**Calculated volumes per atom for a set of crystals of space group Pm**

Using PBE within VASP, we calculated the volumes per atom of 9 crystals of space group Pm. The results are collected in the table. The mean atomic mass requires no calculation and is obtained from the chemical formula. With PBE, calculated volumes generally exceed measured ones by a small margin, and the densities are accordingly somewhat low.

| crystal | mean atomic mass (u) | volume per atom (Å³) |
|---|---|---|
| ScZn2Al2InO8 | 33.75 | 11.39 |
| Ga3SbN4 | 48.37 | 13.19 |
| Si5Sn2Pb | 73.13 | 26.30 |
| Pd2PtRuSi4 | 77.67 | 14.73 |
| AlGa4In3As8 | 78.11 | 25.85 |
| Ta2Nb2AsP3 | 89.44 | 16.35 |
| Ni3Ag3Sn2 | 92.14 | 16.33 |
| GaIn2Sb3 | 110.77 | 34.30 |
| NbBiTe5 | 134.27 | 53.58 |

A larger volume per atom is, for the most part, accompanied by a higher mean atomic mass. This tendency is not without exceptions. Although Si5Sn2Pb has the larger volume per atom (26.30 Å³ against 16.33 Å³ for Ni3Ag3Sn2), its mean atomic mass of 73.13 u is lower than that of Ni3Ag3Sn2, 92.14 u. The volume per atom ranges from 11.39 Å³ for ScZn2Al2InO8 to 53.58 Å³ for NbBiTe5.